### Summary of band gaps across crystals of space group Cm that contain oxygen

Entries: 9 crystals of space group Cm that contain oxygen. Columns: band gaps, as calculated with PBEsol+D3(BJ) in GPAW. Geometries come from an earlier relaxation with PBE. The mean atomic mass is not a calculated result. It follows from the formula. Calculated with PBEsol+D3(BJ), band gaps usually come out smaller than measured. Caveat: the calculations say nothing on whether all these crystals can be made, and some are paper crystals only.

```
crystal       mean atomic mass (u)  band gap (eV)
Mg2SiGeO6                     24.5          3.143
Mg2SiSnO6                     29.1          2.362
AlGa3O6                       33.2          2.354
Zn2Al3InO8                    32.5          2.027
Zn2Al2GaInO8                  35.5          1.685
Zn2AlGa2InO8                  38.6          1.389
Mg3Zn2CdO6                    34.3          1.282
Zn2Ga3InO8                    41.6          1.020
Zn3CdO4                       46.6          0.263
```

The band gap is largest for Mg2SiGeO6 and smallest for Zn3CdO4, at 3.143 eV and 0.263 eV. In most cases a higher mean atomic mass comes with a smaller band gap. The comparison between AlGa3O6 and Zn2Al3InO8 breaks the pattern. The mean atomic mass is 33.2 u for AlGa3O6 and 32.5 u for Zn2Al3InO8, but the band gap of AlGa3O6, 2.354 eV, is larger than the 2.027 eV found for Zn2Al3InO8. Averaged over the 6 crystals that contain zinc, the band gap is 1.278 eV, against 2.620 eV for the remaining ones.